## Calculated band gap and effective electron mass for crystals that contain zinc

We look at 13 crystals that contain zinc in this table. The band gap and effective electron mass were calculated with LAK, using VASP 6.6.1. We did not relax the structures with the same method. That step was done with r2SCAN. The column for mean atomic mass needs no calculation. The formula gives it directly.

```
crystal     structure  band gap (eV)  mean atomic mass (u)  electron mass (mₑ)
ZnMoO4         I4_1/a          2.204                    38               1.106
NaZnBO3          C2/c          3.908                    25               0.452
Zn7SeS6          Imm2          2.870                    52               0.210
Mg3Zn5Te8          Pm          2.279                    89               0.169
Na3LiZn2S4       Imm2          2.406                    33               0.282
MgZnSiO4           Cm          3.217                    26               0.402
ZnSnN2         P2_1/c          0.765                    53               0.103
Zn2CdSe3       Cmc2_1          1.988                    80               0.142
Mg2Zn5CdO8         Cm          1.524                    38               0.258
Mg3ZnO4         Pm-3m          3.346                    25               0.311
Zn2CdO3        Cmc2_1          0.857                    49               0.158
Mg3ZnCl8           P1          5.680                    35               0.455
MgZnCl4            Pc          5.453                    39               0.448
```

Compare the band gap with the effective electron mass. On the whole, a larger band gap comes with a larger effective electron mass. Compare Mg3ZnO4 with ZnMoO4. The band gap is 3.346 eV for Mg3ZnO4 and 2.204 eV for ZnMoO4. By the tendency, you would expect the opposite of what we find: the effective electron mass of Mg3ZnO4 is smaller, 0.311 mₑ against 1.106 mₑ. ZnMoO4 has the largest effective electron mass in the table, at 1.106 mₑ. ZnSnN2 has the smallest effective electron mass, at 0.103 mₑ. Keep in mind that these calculations do not show whether every crystal here can be made. Some of them exist only on paper.